**Electron affinity and band gap of films with (110) faces**

The table lists the electron affinity and band gap of 9 films with (110) faces. The values were calculated with LDA in Quantum ESPRESSO.

```
crystal         crystal structure    film  electron affinity (eV)  band gap (eV)
LiSi2N3(110)               Cmc2_1  13.7 Å                   2.212          3.626
MgV2O6(110)                  C2/m  12.7 Å                   5.080          2.530
SiO2(110)                     I-4  12.3 Å                   4.303          3.752
Sc3AlInN5(110)               I4mm   6.6 Å                   3.058          1.077
In2Si2O7(110)                C2/m   5.1 Å                   5.365          2.221
ZnTe(110)             zinc blende  10.6 Å                   3.625          1.626
GaSb(110)             zinc blende   4.3 Å                   4.115          0.866
InSb(110)             zinc blende  11.4 Å                   4.190          0.512
Sc2InN3(110)               I4/mmm   4.5 Å                   3.201          1.079
```

No clear link between the band gap and the electron affinity appears in these data.